Effective electron mass and mean nearest-neighbour distance computed for a set of crystals of space group P3m1

The values of effective electron mass and mean nearest-neighbour distance shown here for 20 crystals of space group P3m1 were obtained from calculations with r2SCAN, run in VASP. The mean atomic mass in the table comes from the formula of each crystal rather than from the calculations.

| crystal | mean atomic mass (u) | electron mass (mₑ) | mean nearest-neighbour distance (Å) |
|---|---|---|---|
| ScAlN2 | 25 | 1.12 | 1.94 |
| B3AsPN | 25 | 0.29 | 1.80 |
| Al2BP3 | 26 | 0.35 | 2.18 |
| AlInBN3 | 32 | 0.28 | 1.76 |
| CaGaSiH | 35 | 0.26 | 2.07 |
| GaBP2 | 36 | 0.32 | 2.08 |
| ZnCdO2 | 52 | 0.10 | 2.02 |
| Al5GaAs6 | 55 | 0.33 | 2.46 |
| Mg6Te2Se3S | 56 | 0.24 | 2.58 |
| LuYO3 | 62 | 0.81 | 2.23 |
| Ga2InAsP2 | 65 | 0.09 | 2.42 |
| Al2GaSbAs2 | 66 | 0.08 | 2.49 |
| SrHfS3 | 72 | 0.86 | 2.64 |
| Zn4Te2SeS | 78 | 0.16 | 2.47 |
| Cd6TeSe3S2 | 92 | 0.10 | 2.62 |
| Mg3Cd3Te5Se | 94 | 0.17 | 2.76 |
| Zn3Cd3Te5Se | 104 | 0.13 | 2.68 |
| Zr2HfPb3Se9 | 113 | 0.83 | 2.66 |
| HgPb5Te3S3 | 143 | 0.14 | 2.86 |
| CdPbTe2 | 144 | 0.33 | 2.91 |

In mean nearest-neighbour distance, the table spans from AlInBN3, at 1.76 Å, up to CdPbTe2, at 2.91 Å. On the whole, mean atomic mass and mean nearest-neighbour distance rise together in this table: where the mean atomic mass is higher, the mean nearest-neighbour distance is mostly larger too. The tendency does not hold for ZnCdO2 and Al2BP3. Although the mean atomic mass of ZnCdO2 is higher (52 u compared with 26 u), its mean nearest-neighbour distance of 2.02 Å is smaller than the 2.18 Å of Al2BP3.